**Computed maximum atomic spin moment and defect formation energy of point defects in crystals that contain gallium**

For 12 point defects in crystals that contain gallium, the table gives the maximum atomic spin moment and defect formation energy that Quantum ESPRESSO 7.5 yields at the PBEsol level.

```
crystal	crystal structure	defect	max. spin moment of an atom (μB)	defect formation energy (eV)
AlGa2N3	P3m1	Ga vacancy (site 2 of 4), cell of 47 atoms	0.492	7.517
AlGaIn2N4	I-4	Ga vacancy, cell of 31 atoms	0.460	7.676
AlGaO3	R3c	Ga vacancy, cell of 39 atoms	0.388	9.107
AlGa3O6	R3	Al vacancy, cell of 39 atoms	0.333	12.315
ScGaCu2O4	P-3m1	Ga vacancy, cell of 31 atoms	0.216	6.580
ScGaN2	R-3m	Ga vacancy, cell of 27 atoms	0.106	5.633
AlGa2As3	Imm2	Al vacancy, cell of 29 atoms	0.104	3.515
Sc2AlGaN4	P3m1	N vacancy (next to 1 Al and 3 Sc), cell of 31 atoms	0.070	4.266
Al5GaN6	P31m	N vacancy (site 3 of 3), cell of 35 atoms	0.065	5.418
GaAlN2	P3m1	Al interstitial, cell of 37 atoms	0.047	7.335
VGaHg4O8	F222	Hg vacancy (site 1 of 2), cell of 27 atoms	0.004	3.004
GaIn3As3P	R3m	As-on-Ga antisite, cell of 32 atoms	0.000	1.498
```

A larger maximum atomic spin moment tends to go with a higher defect formation energy in this set. One exception involves the Ga vacancy in AlGa2N3 and the Al vacancy in AlGa3O6. The maximum atomic spin moment of the Ga vacancy in AlGa2N3 is larger (0.492 μB against 0.333 μB), but its defect formation energy is lower (7.517 eV against 12.315 eV). The table places the Ga vacancy in AlGa2N3 at the top in maximum atomic spin moment, with 0.492 μB, and the As-on-Ga antisite in GaIn3As3P at the bottom, with 0.000 μB. For the 8 crystals that contain aluminium, the mean maximum atomic spin moment is 0.245 μB, while the remaining crystals average 0.082 μB.